# Minimum direct gap and effective electron mass of crystals that contain hafnium

For 7 crystals that contain hafnium, the minimum direct gap and effective electron mass given here were calculated with WC, using PySCF 2.15.1. The calculations start from structures that had already been relaxed at the r2SCAN level.

```
crystal                    minimum direct gap (eV)  electron mass (mₑ)
HfGeO3 (R3m)                                   3.6                0.62
HfPbO3 (cubic perovskite)                      2.4                0.25
SrHfO3 (cubic perovskite)                      4.1                0.46
HfGeO3 (cubic perovskite)                      1.9                0.27
HfSnO3 (R3m)                                   2.6                0.38
HfO2 (fluorite)                                4.0                0.79
HfSnO3 (cubic perovskite)                      1.7                0.24
```

Among the crystals listed, HfO2 has the largest effective electron mass, at 0.79 mₑ, and HfSnO3 (cubic perovskite) the smallest, at 0.24 mₑ. Crystals with a larger effective electron mass tend, on the whole, to have a larger minimum direct gap as well. An exception is HfGeO3 (R3m) compared with SrHfO3: its effective electron mass is larger, 0.62 mₑ against 0.46 mₑ, yet its minimum direct gap, 3.6 eV, is smaller than the 4.1 eV of SrHfO3. For HfGeO3 (cubic perovskite) 0.27 mₑ, HfSnO3 (cubic perovskite) 0.24 mₑ, HfPbO3 0.25 mₑ, which differ only by one element moving down a group of the periodic table, the effective electron mass changes direction along the series.